**Worked example: minimum direct gaps of crystals that contain iodine**

Using GPAW 26.7.0 at the HSE06@PBE level, we computed the minimum direct gaps of 7 crystals that contain iodine. The table collects these results. The structures used here were not relaxed with the same method: they had been relaxed with r2SCAN+D3(BJ) beforehand. Unlike the other values, the mean atomic mass needs no calculation beyond the formula.

\begin{tabular}{lrr}
\hline
crystal & minimum direct gap (eV) & mean atomic mass (u) \\
\hline
Mg4I5Br3 (Cm) & 4.6 & 80.95 \\
ZnI2 (P4\_2/nmc) & 3.4 & 106.39 \\
CdI2 (P6\_3mc) & 3.2 & 122.07 \\
BiSbI6 (P312) & 2.5 & 136.52 \\
BiSeI (Pnma) & 2.2 & 138.28 \\
AuTeI (P2\_1/c) & 1.5 & 150.49 \\
HgI2 (P4\_2/nmc) & 2.1 & 151.46 \\
\hline
\end{tabular}

Crystals with a higher mean atomic mass mostly have a smaller minimum direct gap, although this is a tendency rather than a strict rule. Compare HgI2 with AuTeI. Although HgI2 has the higher mean atomic mass of the two (151.46 u against 150.49 u), its minimum direct gap of 2.1 eV is larger than the 1.5 eV of AuTeI. No crystal in the table exceeds Mg4I5Br3 in minimum direct gap (4.6 eV), and none falls below AuTeI (1.5 eV).